In this round I calculated band gaps for 9 crystals that contain sulfur using GPAW 26.7.0 with GLLB-SC, and I list the values here. The crystal structures used here had already been relaxed with r2SCAN+rVV10 before I ran these calculations. The column of mean atomic mass is derived from the formula of each crystal rather than calculated.

```
crystal      structure  band gap (eV)  mean atomic mass (u)
Pd2SiGeS6           Cm          2.157                  50.6
Ge2SeS              Pm          1.703                  64.1
W4TeS7             R3m          1.648                  90.6
Ge5Sn3Se4S4         Pm          1.438                  72.7
SnS               Pnma          1.381                  75.4
W2Te2SeS          P3m1          1.063                 122.3
PbS          rock salt          1.057                 119.6
Mo2TeSe2S         P3m1          0.758                  84.9
Mo4Te5Se2S          Cm          0.701                 101.0
```

Broadly, a crystal with a larger band gap has a lower mean atomic mass in these results. The trend does not hold for W4TeS7 and SnS. Although the band gap of W4TeS7 is larger (1.648 eV compared with 1.381 eV), its mean atomic mass of 90.6 u is higher than the 75.4 u of SnS. I see a further case with W2Te2SeS and Mo2TeSe2S: W2Te2SeS has the larger band gap (1.063 eV, compared with 0.758 eV for Mo2TeSe2S), but its mean atomic mass is higher, at 122.3 u against 84.9 u. I find the largest band gap for Pd2SiGeS6, at 2.157 eV, and the smallest band gap for Mo4Te5Se2S, at 0.701 eV. Averaged over the 3 crystals that contain germanium, the band gap is 1.766 eV. For the rest it is 1.101 eV.